Table of mean nearest-neighbour distances: crystals that contain niobium

We calculated the mean nearest-neighbour distances of 13 crystals that contain niobium with PET-MAD-S 1.6+D3(BJ) in UPET 0.3.1 and give the results in the table. Mean atomic masses are given for comparison. They follow from the formula and are not an output of the calculations.

| crystal | structure | mean atomic mass (u) | mean nearest-neighbour distance (Å) |
|---|---|---|---|
| ScNbF8 | Amm2 | 29 | 1.949 |
| NbVO5 | Pmn2_1 | 32 | 1.757 |
| TaNbAl2O8 | Cm | 38 | 1.831 |
| YNbO4 | I-4m2 | 41 | 2.009 |
| TaNb2VO10 | P1 | 41 | 1.801 |
| K2TaNbO6 | P4/mmm | 45 | 2.156 |
| TaNbO5 | Pm | 51 | 1.919 |
| Ta3NbO10 | Pm | 57 | 1.889 |
| NbVBi2O8 | I-4m2 | 57 | 1.877 |
| Nb2Br3Cl5 | P1 | 60 | 2.435 |
| NbP | I4_1md | 62 | 2.527 |
| NbReMoS6 | Cm | 63 | 2.402 |
| NbIr2BiS8 | Pmn2_1 | 79 | 2.408 |

Of the crystals in the table, NbP has the largest mean nearest-neighbour distance, 2.527 Å, and NbVO5 the smallest, 1.757 Å. Crystals with a higher mean atomic mass mostly have a larger mean nearest-neighbour distance as well, though not in every case. Compare NbVBi2O8 and YNbO4: the mean atomic mass is 57 u for NbVBi2O8 and 41 u for YNbO4, while the mean nearest-neighbour distance is 1.877 Å and 2.009 Å. So here the higher mean atomic mass goes with the smaller mean nearest-neighbour distance.